For each of 12 crystals of the CsCl type, the table gives the Young's modulus and volume per atom, computed with LDA using the VASP 6.6.1 code.

| crystal | Young's modulus (GPa) | volume per atom (Å³) |
|---|---|---|
| NbV | 41 | 15.050 |
| MgHg | 43 | 19.558 |
| LiMg | 46 | 18.941 |
| SrHg | 50 | 28.767 |
| CaHg | 66 | 24.557 |
| GaPd | 87 | 14.020 |
| YRh | 104 | 18.852 |
| MnMo | 188 | 12.647 |
| CuRu | 220 | 12.117 |
| MnFe | 297 | 10.314 |
| AlCo | 309 | 10.960 |
| VMn | 339 | 11.117 |

For Young's modulus, VMn sits at the upper end of the table with 339 GPa and NbV at the lower end with 41 GPa. Where the volume per atom is larger, the Young's modulus is usually lower. The comparison of CaHg with NbV goes against the trend. With 24.557 Å³ to 15.050 Å³, CaHg has the larger volume per atom, but with 66 GPa to 41 GPa, its Young's modulus is the higher of the two. Averaged over the 3 crystals that contain manganese, the Young's modulus is 275 GPa. For the others, it is 107 GPa. The series MgHg 43 GPa, CaHg 66 GPa, SrHg 50 GPa, in which only one element moves down its group, shows no steady trend in the Young's modulus.